The electron affinity, ionisation energy and minimum direct gap of films that contain calcium

Here are 10 films that contain calcium with their electron affinity, ionisation energy and minimum direct gap. None of these numbers were measured. They come from PBE calculations run in GPAW with local orbitals.

<table>
<tr><th>crystal</th><th>crystal structure</th><th>film</th><th>electron affinity (eV)</th><th>ionisation energy (eV)</th><th>minimum direct gap (eV)</th></tr>
<tr><td>BaCaCl4(110)</td><td>–</td><td>10 Å, Ca at the surface</td><td>2.2</td><td>6.5</td><td>4.333</td></tr>
<tr><td>CaZrBi2(11-20)</td><td>R-3m</td><td>4.3 Å</td><td>3.6</td><td>4.3</td><td>0.769</td></tr>
<tr><td>CaV2O6(010)</td><td>C2/m</td><td>5.5 Å</td><td>4.7</td><td>7.4</td><td>2.681</td></tr>
<tr><td>CaMg2Bi2(11-20)</td><td>P-3m1</td><td>4.8 Å</td><td>3.2</td><td>4.5</td><td>1.308</td></tr>
<tr><td>Ca2HF3(111)</td><td>–</td><td>13 Å, H at the surface</td><td>1.3</td><td>6.0</td><td>4.973</td></tr>
<tr><td>CaF2(111)</td><td>–</td><td>13 Å, F at the surface</td><td>1.4</td><td>8.0</td><td>6.864</td></tr>
<tr><td>CaPbB4C4(100)</td><td>I422</td><td>10.8 Å</td><td>4.0</td><td>4.6</td><td>0.954</td></tr>
<tr><td>SrCaSi(100)</td><td>Pnma</td><td>8.1 Å</td><td>2.0</td><td>2.2</td><td>0.211</td></tr>
<tr><td>Ca2ClF3(111)</td><td>–</td><td>13 Å, Cl at the surface</td><td>3.2</td><td>8.7</td><td>5.452</td></tr>
<tr><td>CaZn2Sb2(10-11)</td><td>P-3m1</td><td>10.4 Å</td><td>3.6</td><td>4.1</td><td>0.780</td></tr>
</table>

As a rule, the minimum direct gap goes up with the ionisation energy. It is a tendency, not a law. The tendency does not hold for CaV2O6(010) and Ca2HF3(111). With 7.4 eV against 6.0 eV, CaV2O6(010) has the higher ionisation energy, but with 2.681 eV against 4.973 eV, its minimum direct gap is smaller. 3 crystals in the table contain fluorine. Their mean minimum direct gap is 5.763 eV. For the rest, it is 1.577 eV. At the top for minimum direct gap stands CaF2(111), with 6.864 eV. At the bottom stands SrCaSi(100), with 0.211 eV.